Elastic constant C13, bulk modulus and elastic constant C44 calculated for crystals that contain molybdenum

We calculated the elastic constant C13, bulk modulus and elastic constant C44 of 17 crystals that contain molybdenum with PET-OMat-S in UPET 0.3.1. The table gives the values.

| crystal | structure | C13 (GPa) | bulk modulus (GPa) | C44 (GPa) |
|---|---|---|---|---|
| TiTaMo | P3m1 | 137 | 173.11 | 63.83 |
| TaMoN2 | P-6 | 203 | 322.99 | 138.41 |
| TaNbW2Mo4 | R-3m | 187 | 247.25 | 115.27 |
| VCo2MoSb4 | P-6m2 | 107 | 124.02 | 95.86 |
| TaNb3Mo2C3 | P3m1 | 150 | 231.39 | 78.11 |
| WMoB | P3m1 | 183 | 260.88 | 123.28 |
| AlMo3C2 | P6_3/mmc | 168 | 210.12 | 121.02 |
| Hf3Ga3Mo2 | P6_3/mcm | 62 | 142.26 | 70.18 |
| Ir3Mo3SiGe2 | P-6 | 174 | 231.61 | 93.08 |
| W3MoO12 | P4/mmm | 33 | 212.76 | 67.82 |
| TaMoN2 | P6_3/mmc | 180 | 356.30 | 258.59 |
| FeMoGe | P-62m | 135 | 162.61 | 79.73 |
| Ti2TaCo8Mo | P3m1 | 109 | 184.75 | 62.86 |
| TiMoSi2 | P-6m2 | 120 | 159.52 | 145.65 |
| Ti2CuMo | P4/mmm | 93 | 138.66 | 23.76 |
| Ru3Mo3SiGe2 | P-6 | 172 | 225.47 | 78.06 |
| TaCrMo4N6 | P3m1 | 232 | 316.50 | 254.86 |

Of the crystals in the table, TaMoN2 (P6_3/mmc) had the highest elastic constant C44, at 258.59 GPa, and Ti2CuMo the lowest elastic constant C44, at 23.76 GPa. Crystals with a higher elastic constant C44 mostly had a higher elastic constant C13 as well. Against this tendency, TiMoSi2 had a higher elastic constant C44 than Ir3Mo3SiGe2 (145.65 GPa against 93.08 GPa) but an elastic constant C13 that was lower (120 GPa against 174 GPa). Likewise, TiTaMo had an elastic constant C13 of 137 GPa while VCo2MoSb4 had one of 107 GPa, which was lower, even though VCo2MoSb4 had the higher elastic constant C44 (95.86 GPa against 63.83 GPa). We compared the 3 crystals that contain nitrogen with the rest: their mean elastic constant C44 was 217.29 GPa, compared with 87.04 GPa for the others.